**Computed formation energies of crystals that contain arsenic**

This page collects the formation energies of 13 crystals that contain arsenic, as calculated with PBEsol in GPAW. The mean atomic mass was worked out from the formula of each crystal, not from the calculations.

```
crystal                mean atomic mass (u)  formation energy (eV/atom)
Ta4Nb2AsPC4 (Cm)                       88.6                     -0.2016
Al2BiAs (P3m1)                         84.5                     -0.0963
AlGaIn4Sb4As2 (Cm)                     99.4                     -0.1275
GaIn3Sb3As (Aem2)                     106.8                     -0.1127
K3Na3Au6As4 (Cm)                      104.2                     -0.3828
AlBSbAs (Pc)                           58.6                      0.1952
HgBiAs (R3m)                          161.5                      0.0814
V4MoAs4C (P3m1)                        61.1                     -0.3586
BaAgAs (P6_3/mmc)                     106.7                     -0.7922
MgGeSbAs (I2_12_12_1)                  73.4                     -0.1182
Al4SbAs2P (Aem2)                       51.3                     -0.3624
Al3GaAs2P2 (Pmm2)                      45.3                     -0.4567
MnAs (P6_3/mmc)                        64.9                      0.1341
```

The table shows no clear relationship between the mean atomic mass and the formation energy. GaIn3Sb3As and BaAgAs have almost the same mean atomic mass (106.8 u and 106.7 u), but their formation energy differs clearly: -0.1127 eV/atom against -0.7922 eV/atom. Of all the entries, AlBSbAs comes out with the highest formation energy (0.1952 eV/atom) and BaAgAs with the lowest formation energy (-0.7922 eV/atom).